A computational survey of longitudinal speed of sound and elastic constant C11 in crystals of space group R3m

We report the longitudinal speed of sound and elastic constant C11 of 12 crystals of space group R3m, calculated at the SevenNet-l3i5 level with SevenNet 0.13.0.

\begin{tabular}{lrr}
\hline
crystal & longitudinal speed of sound (km/s) & C11 (GPa) \\
\hline
InBSb2 & 3.302 & 54.7 \\
InTlSeS & 3.125 & 66.6 \\
BaSrNF & 3.965 & 85.1 \\
Al4Sb2AsP & 4.990 & 90.8 \\
CaZrNi2Sb2 & 4.463 & 136.6 \\
KNaNb2O6 & 5.863 & 201.2 \\
B5SbAs4 & 6.032 & 203.7 \\
Sc2Zn3O6 & 6.747 & 223.1 \\
TiNbSiC & 6.695 & 238.4 \\
TiTaSiC & 5.516 & 241.0 \\
TiVSiC & 7.766 & 266.6 \\
TiTa3NbC5 & 6.765 & 501.9 \\
\hline
\end{tabular}

The longitudinal speed of sound is highest for TiVSiC, at 7.766 km/s, and lowest for InTlSeS, at 3.125 km/s. A higher longitudinal speed of sound is, for the most part, accompanied by a higher elastic constant C11. B5SbAs4 and TiTaSiC run counter to this tendency. The longitudinal speed of sound of B5SbAs4 (6.032 km/s) exceeds that of TiTaSiC (5.516 km/s), whereas the elastic constant C11 of B5SbAs4 (203.7 GPa) is lower than that of TiTaSiC (241.0 GPa).